### Point defects in crystals that contain tin: change in volume per atom and distance to the site's neighbours

The change in volume per atom and distance to the site's neighbours given here for 9 point defects in crystals that contain tin are calculated values, obtained with PBEsol in the unnamed plane-wave code.

```
crystal      crystal structure                      defect  change in volume (%)  mean distance to neighbours (Å)
Sn2Pb5Se3S4               Imm2                       25% P                -1.407                            2.868
Y3SnC                    Pm-3m  In-doped, cell of 40 atoms                 0.194                            3.418
Ge9Sn                      R3m  Si-doped, cell of 30 atoms                -0.470                            2.433
Si6Ge7Sn                    C2                     16.7% B                -5.944                            2.108
Al2Ga2SnO8                C2/m                    4.17% Cl                 4.633                            2.426
Ti2Sn                 P6_3/mmc  Nb-doped, cell of 36 atoms                 0.113                            3.005
SiSn                       R3m                      20% Sb                 0.922                            2.849
AuSn                 NiAs type   Y-doped, cell of 32 atoms                 2.126                            3.007
Cu2ZnSnS4               Pmn2_1  As-doped, cell of 32 atoms                 0.866                            2.396
```

Values of change in volume per atom extend from -5.944 %, calculated for Si6Ge7Sn with 16.7% B, up to 4.633 %, calculated for Al2Ga2SnO8 with 4.17% Cl. No consistent connection is found here between change in volume per atom and distance to the site's neighbours.